For 12 crystals that contain antimony we collect here the minimum direct gap, effective electron mass and effective hole mass, obtained from calculations with GLLB-SC in GPAW. All structures were first relaxed with PBE+D3(BJ) and then used as they were.

```
crystal       structure  minimum direct gap (eV)  electron mass (mₑ)  hole mass (mₑ)
Bi3SbTe4Se2          Pm                     0.40                0.11            0.10
Bi2Sb2Te5Se          Pm                     0.48                0.12            0.09
Bi3SbTe4Se2          Cm                     0.67                0.13            0.10
Bi2Sb2Te4SeS         Cm                     0.69                0.17            0.11
Sb2Te2ICl          P3m1                     1.14                0.21            0.67
Bi3SbTe3S3           Pm                     0.63                0.23            0.24
Sb4Te4SeS            Cm                     0.48                0.31            0.09
Sb2TeSeS            R3m                     0.89                0.32            0.79
Sb2IBrO2           P4mm                     2.77                0.38            0.78
BiSbI6             P312                     2.95                0.39            0.84
SbI3                R-3                     3.12                0.54            1.46
TaSbCl8            Cmmm                     2.17                0.67            0.82
```

In this set, no crystal exceeds SbI3 in minimum direct gap (3.12 eV), and none falls below Bi3SbTe4Se2 (Pm) (0.40 eV). The effective hole mass and the minimum direct gap broadly go together: where the effective hole mass is larger, the minimum direct gap is usually larger as well. Compare Bi3SbTe4Se2 (Pm) with Bi2Sb2Te5Se. Although Bi3SbTe4Se2 (Pm) has the larger effective hole mass (0.10 mₑ versus 0.09 mₑ), its minimum direct gap of 0.40 eV is smaller than that of Bi2Sb2Te5Se, which is 0.48 eV. The 8 crystals that contain tellurium have a mean minimum direct gap of 0.67 eV, the others one of 2.75 eV. It should be kept in mind that some of these crystals exist only on paper. The calculations do not show whether each of them can actually be made.